## Crystals that contain gold: calculated Poisson's ratio and bulk modulus

This table lists 9 crystals that contain gold together with their Poisson's ratio and bulk modulus, each computed with PET-OMat-S as implemented in UPET.

| crystal | Poisson's ratio | bulk modulus (GPa) |
|---|---|---|
| V2FeAu (P4/mmm) | 0.4079 | 162.2 |
| AgAuPdSn (Pm) | 0.4063 | 96.6 |
| ScAlCdAu (F-43m) | 0.3976 | 85.5 |
| Zn4Al5Au (Cm) | 0.3848 | 68.5 |
| PrCdAu (P6_3/mmc) | 0.3532 | 61.0 |
| RbCd6Au4 (P-6m2) | 0.3808 | 51.0 |
| Au2GeTe3 (Imm2) | 0.3806 | 46.7 |
| Cs2TlAuI6 (P4/mmm) | 0.3529 | 12.2 |
| CsLi2AuS2 (C2/m) | 0.2750 | 10.2 |

In broad terms, the bulk modulus tends to be higher where the Poisson's ratio is higher. One exception is RbCd6Au4 relative to PrCdAu. The Poisson's ratio is 0.3808 for RbCd6Au4 and 0.3532 for PrCdAu, but the bulk modulus of RbCd6Au4, 51.0 GPa, is lower than the 61.0 GPa of PrCdAu. Of the crystals considered, V2FeAu has the highest Poisson's ratio, at 0.4079, whereas CsLi2AuS2 has the lowest, at 0.2750. The Poisson's ratio of V2FeAu (0.4079) is very close to that of AgAuPdSn (0.4063), whereas their bulk moduli are distinctly different, at 162.2 GPa and 96.6 GPa respectively.